We now look at 7 crystals of space group Pmn2_1. Their density and mean nearest-neighbour distance, as given below, come from PBE calculations carried out in the unnamed code. The mean atomic mass is simply worked out from the formula, so it is not a result of the calculations.

```
crystal	mean atomic mass (u)	density (g/cm³)	mean nearest-neighbour distance (Å)
Li2MgSiS4	24	2.0	2.2474
FePdB2	46	8.4	1.9935
MgAu2SiS4	72	5.1	2.2436
CoAgGe2	78	7.7	2.4486
ZnCdSe2	84	5.3	2.5270
ZrTaIr2Si2	119	12.7	2.5323
OsBiP	143	12.1	2.4714
```

There is a general tendency for the mean nearest-neighbour distance to be larger in crystals whose mean atomic mass is higher. Not every pair follows this. Although FePdB2 has a higher mean atomic mass than Li2MgSiS4 (46 u against 24 u), its mean nearest-neighbour distance is smaller (1.9935 Å against 2.2474 Å). The largest mean nearest-neighbour distance in the table belongs to ZrTaIr2Si2 (2.5323 Å). The smallest mean nearest-neighbour distance belongs to FePdB2 (1.9935 Å).